Calculated values of maximum gap near the Fermi level, distance to the site's neighbours and change in volume per atom for 7 point defects in crystals that contain indium are given below. All runs used PBE in VASP.

| crystal | crystal structure | defect | max. gap near the Fermi level (eV) | mean distance to neighbours (Å) | change in volume (%) |
|---|---|---|---|---|---|
| YScInN3 | Imm2 | Sn-doped, cell of 30 atoms | 1.192 | 2.3225 | -0.13 |
| Al4GaInN6 | P3m1 | Hg-doped, cell of 36 atoms | 1.358 | 2.2816 | 2.94 |
| Al2GaInO6 | R3 | W-doped, cell of 40 atoms | 3.093 | 2.1269 | 0.02 |
| AlGaIn2N4 | Pm | Mg-doped, cell of 32 atoms | 0.683 | 2.1387 | 1.17 |
| Ga2In3P5 | R3m | Pb-doped, cell of 30 atoms | 0.274 | 2.6770 | 1.86 |
| In2O3 | R-3c | 25% Ge | 0.361 | 2.0086 | -3.47 |
| Zn3GaInO6 | R3m | Ge-doped, cell of 44 atoms | 0.632 | 2.0154 | -0.99 |

In most cases, a crystal with a larger change in volume per atom also showed a larger distance to the site's neighbours. Against this tendency, the distance to the site's neighbours of Mg-doped AlGaIn2N4 (2.1387 Å) was smaller than that of Sn-doped YScInN3 (2.3225 Å), even though Mg-doped AlGaIn2N4 had the larger change in volume per atom (1.17 % against -0.13 %). Hg-doped Al4GaInN6 came out with the largest change in volume per atom (2.94 %), while In2O3 with 25% Ge had the smallest change in volume per atom (-3.47 %).